# Table of density and mean nearest-neighbour distance: crystals of two elements

For this sheet I ran GFN1-xTB calculations in tblite on 14 crystals of two elements. The table gives the resulting density and mean nearest-neighbour distance. Unlike the other columns, the mean atomic mass comes from the formula and not from any calculation.

```
crystal,mean atomic mass (u),density (g/cm³),mean nearest-neighbour distance (Å)
NiSi (zinc blende),43,3.99,2.2712
AlP (P4_2/mnm),29,2.13,2.3939
Si5Ge3 (R3m),45,3.26,2.4430
Si4Sn (Imma),46,3.23,2.4438
SiSn (Ama2),73,4.57,2.4725
SiGe3 (P-6m2),61,4.31,2.4787
SiGe3 (P-3m1),61,4.30,2.4843
SiGe5 (Imm2),65,4.52,2.4866
SiGe9 (R3m),68,4.69,2.4992
Ge11Sn (P3m1),76,5.10,2.5106
Ge3Sn (P2_1/m),84,5.36,2.5257
NbW7 (P-4m2),172,16.48,2.6591
NiRu11 (P-6m2),98,11.57,2.6664
NbW7 (Im-3m),172,17.18,2.7875
```

I find the highest density for NbW7 (Im-3m) (17.18 g/cm³) and the lowest for AlP (2.13 g/cm³). Crystals with a higher density mostly have a higher mean atomic mass as well.

The tendency does not hold for NiSi and Si4Sn: although the density of NiSi (3.99 g/cm³) is higher than that of Si4Sn (3.23 g/cm³), the mean atomic mass of NiSi (43 u) is lower than that of Si4Sn (46 u). The volume per atom explains this. For Si4Sn it is 23.72 Å³, for NiSi only 18.04 Å³, which outweighs the heavier atoms of Si4Sn and makes Si4Sn the less dense crystal.